**Results for films that contain nitrogen: work function and density of states near the Fermi level**

Listed below are 10 films that contain nitrogen together with their work function and density of states near the Fermi level, as obtained from calculations with r2SCAN in GPAW 26.7.0. The underlying structures are those obtained from an earlier relaxation with PBE.

| crystal | crystal structure | film | work function (eV) | DOS within 0.2 eV of the Fermi level (states/eV per atom) |
|---|---|---|---|---|
| ZrN(001) | rock salt | 13.8 Å | 2.2 | 0.3 |
| Ta2N(10-10) | CdI2 type | 5.4 Å | 4.2 | 0.9 |
| NbN(11-20) | WC type | 7.4 Å | 4.1 | 0.5 |
| Hf3NbN4(100) | C2/m | 5.2 Å | 4.3 | 0.7 |
| WMo2N3(11-20) | – | 9 Å, W at the surface | 4.7 | 0.6 |
| TaN(10-10) | P-62m | 15.1 Å | 3.7 | 0.3 |
| HfN(001) | rock salt | 9.1 Å | 2.3 | 0.4 |
| ZrTiN2(110) | P4/mmm | 8.9 Å | 2.2 | 0.4 |
| Hf4CN3(010) | C2/m | 8.1 Å | 3.4 | 0.5 |
| Zr2HfN3(001) | I4/mmm | 20.6 Å | 2.0 | 0.3 |

The largest work function in the table belongs to WMo2N3(11-20) (4.7 eV), whereas the smallest work function is found for Zr2HfN3(001) (2.0 eV). As a rule, though not without exceptions, a higher density of states near the Fermi level is accompanied by a larger work function. Against this tendency, ZrTiN2(110) has a higher density of states near the Fermi level than TaN(10-10) (0.4 states/eV per atom and 0.3 states/eV per atom) but a smaller work function (2.2 eV and 3.7 eV). The comparison between Ta2N(10-10) and WMo2N3(11-20) yields an additional exception, since Ta2N(10-10) combines the higher density of states near the Fermi level (0.9 states/eV per atom versus 0.6 states/eV per atom) with a work function that is smaller than that of WMo2N3(11-20) (4.2 eV versus 4.7 eV). Taken as a group, the 3 crystals that contain zirconium have a mean work function of 2.1 eV, against 3.8 eV for the rest of the table.